Mean nearest-neighbour distance, electron affinity, surface energy and minimum direct gap of films with (010) faces

This entry collects 7 films with (010) faces. For each one I list the mean nearest-neighbour distance, electron affinity, surface energy and minimum direct gap, calculated in GPAW at the PBEsol level.

```json
[
  {"crystal": "CsPbI3(010)", "crystal structure": "Pnma", "film": "9.5 Å", "mean nearest-neighbour distance (Å)": 3.1787, "electron affinity (eV)": 2.977, "surface energy (J/m²)": 0.16, "minimum direct gap (eV)": 2.689},
  {"crystal": "Zn5Te4Se(010)", "crystal structure": "Cm", "film": "4.2 Å", "mean nearest-neighbour distance (Å)": 2.4843, "electron affinity (eV)": 3.021, "surface energy (J/m²)": 0.29, "minimum direct gap (eV)": 2.419},
  {"crystal": "Al5InN6(010)", "crystal structure": "C2/m", "film": "8.9 Å", "mean nearest-neighbour distance (Å)": 1.9643, "electron affinity (eV)": 4.238, "surface energy (J/m²)": 3.34, "minimum direct gap (eV)": 0.265},
  {"crystal": "ZnGeN2(010)", "crystal structure": "Pna2_1", "film": "16.0 Å", "mean nearest-neighbour distance (Å)": 1.8862, "electron affinity (eV)": 4.453, "surface energy (J/m²)": 1.83, "minimum direct gap (eV)": 1.618},
  {"crystal": "Al4AsP3(010)", "crystal structure": "Cm", "film": "7.8 Å", "mean nearest-neighbour distance (Å)": 2.3516, "electron affinity (eV)": 4.460, "surface energy (J/m²)": 0.92, "minimum direct gap (eV)": 1.456},
  {"crystal": "In3SbAsP(010)", "crystal structure": "Cm", "film": "6.5 Å", "mean nearest-neighbour distance (Å)": 2.6011, "electron affinity (eV)": 4.595, "surface energy (J/m²)": 0.57, "minimum direct gap (eV)": 0.745},
  {"crystal": "TaVO5(010)", "crystal structure": "P2_1/m", "film": "9.3 Å", "mean nearest-neighbour distance (Å)": 1.7880, "electron affinity (eV)": 5.298, "surface energy (J/m²)": 0.73, "minimum direct gap (eV)": 1.099}
]
```

As a rough rule, a larger mean nearest-neighbour distance comes with a lower surface energy in these crystals. Al5InN6(010) and TaVO5(010) do not fit the trend: mean nearest-neighbour distance 1.9643 Å against 1.7880 Å, yet surface energy 3.34 J/m² against 0.73 J/m², so the surface energy of Al5InN6(010) is higher. Of all rows, CsPbI3(010) shows the largest mean nearest-neighbour distance, at 3.1787 Å. The smallest mean nearest-neighbour distance belongs to TaVO5(010), at 1.7880 Å.